Results for crystals that contain gallium: band gap and formation energy

Below are the band gap and formation energy of 13 crystals that contain gallium. They were calculated, not measured. The method was LDA, and the program was Quantum ESPRESSO 7.5. Mean atomic masses come from the formulas alone. No calculation was needed for them.

| crystal | structure | band gap (eV) | formation energy (eV/atom) | mean atomic mass (u) |
|---|---|---|---|---|
| GaInSb2 | R3m | 0.00 | -0.0833 | 107.02 |
| Ga4Sb2AsP | Ama2 | 0.00 | -0.2080 | 78.54 |
| GaIn5As2P4 | Pm | 0.16 | -0.2172 | 76.46 |
| Al3Ga3Sb5N | P3m1 | 0.00 | -0.0212 | 76.08 |
| GaIn2AsP2 | P-3m1 | 0.00 | -0.0389 | 72.71 |
| Al2Ga2InAs5 | R3m | 0.18 | -0.3345 | 68.28 |
| AlGaSb4P3N3 | P3m1 | 0.00 | 0.1327 | 59.89 |
| Ga3InP4 | P-4m2 | 1.31 | -0.3430 | 55.99 |
| AlGa3As2N2 | Cmm2 | 0.00 | -0.3485 | 51.75 |
| Y2ScAlGaIn3N8 | Cm | 1.21 | -0.9556 | 48.50 |
| Y6ScGaN8 | C2/m | 0.20 | -1.8498 | 47.51 |
| Nb3Ga3N8 | P-6 | 0.49 | -0.7960 | 42.85 |
| Sc3GaN4 | Pmmm | 0.33 | -1.7913 | 32.58 |

- The table shows a tendency. A higher formation energy usually comes with a smaller band gap.
- An exception appears with Ga3InP4 and Y6ScGaN8. With -0.3430 eV/atom, Ga3InP4 has the higher formation energy, while Y6ScGaN8 has -1.8498 eV/atom. The band gap of Ga3InP4, 1.31 eV, is larger than the 0.20 eV of Y6ScGaN8.
- The formation energy is almost equal for Ga3InP4 and AlGa3As2N2, at -0.3430 eV/atom and -0.3485 eV/atom. The band gap is not. It is 1.31 eV for Ga3InP4 and 0.00 eV for AlGa3As2N2.

The band gaps here come from LDA. They are usually smaller than measured band gaps.